### Calculated volume per atom, density and formation energy for crystals of three elements

This table collects calculated volume per atom, density and formation energy for 9 crystals of three elements. The method throughout is PBEsol, and the program is VASP.

| crystal | volume per atom (Å³) | density (g/cm³) | formation energy (eV/atom) |
|---|---|---|---|
| Pt4SiGe (Pmn2_1) | 14.94 | 16.3 | -0.510 |
| PrCdAu2 (Heusler) | 21.28 | 12.6 | -0.560 |
| Ag3PdSn4 (P2/m) | 21.72 | 8.6 | -0.146 |
| Ni3IrSi4 (Cc) | 12.48 | 8.0 | -0.640 |
| GaIn3Sb4 (P3m1) | 33.12 | 5.6 | -0.062 |
| Cs3AuS (P6_3/mmc) | 48.82 | 4.3 | -0.555 |
| CsClO3 (P2_1/m) | 22.05 | 3.3 | -0.865 |
| MgGeH6 (R-3) | 8.70 | 2.5 | 0.160 |
| NaLi6Sc (R-3m) | 21.95 | 1.0 | 0.150 |

The largest volume per atom in the table belongs to Cs3AuS (48.82 Å³). The smallest volume per atom belongs to MgGeH6 (8.70 Å³). For these crystals the density and the volume per atom appear unrelated, at least in any way that is clear from the table. All densities here follow from one relation: the mean atomic mass over the volume per atom. If the mass is in u and the volume in Å³, the factor 1.6605 converts the result to g/cm³.